We calculated the density and lattice parameter a of 6 crystals of space group P-31m. The method was HSE06. The calculations ran in VASP 6.6.1. The mean atomic mass was not calculated. It is taken from the formula.

<table>
<tr><th>crystal</th><th>mean atomic mass (u)</th><th>density (g/cm³)</th><th>a (Å)</th></tr>
<tr><td>SrAs2S6</td><td>47.76</td><td>3.4</td><td>6.0581</td></tr>
<tr><td>GaSiO3</td><td>29.16</td><td>4.2</td><td>4.6533</td></tr>
<tr><td>SrRu2O6</td><td>42.86</td><td>5.2</td><td>5.2294</td></tr>
<tr><td>Li2HfF6</td><td>34.04</td><td>5.1</td><td>4.9685</td></tr>
<tr><td>SrBi2O6</td><td>66.84</td><td>6.9</td><td>5.5507</td></tr>
<tr><td>SrBi2S6</td><td>77.55</td><td>4.6</td><td>6.6438</td></tr>
</table>

No crystal in the table has a lattice parameter a above that of SrBi2S6, which is 6.6438 Å. No crystal has one below that of GaSiO3, which is 4.6533 Å. As a rule, a higher mean atomic mass goes with a larger lattice parameter a in this table. An exception is SrBi2O6. Its mean atomic mass of 66.84 u is higher than the 47.76 u of SrAs2S6. Its lattice parameter a of 5.5507 Å is smaller than the 6.0581 Å of SrAs2S6. Split the table into two groups. The 3 crystals that contain oxygen have a mean lattice parameter a of 5.1445 Å. The rest have a mean of 5.8901 Å.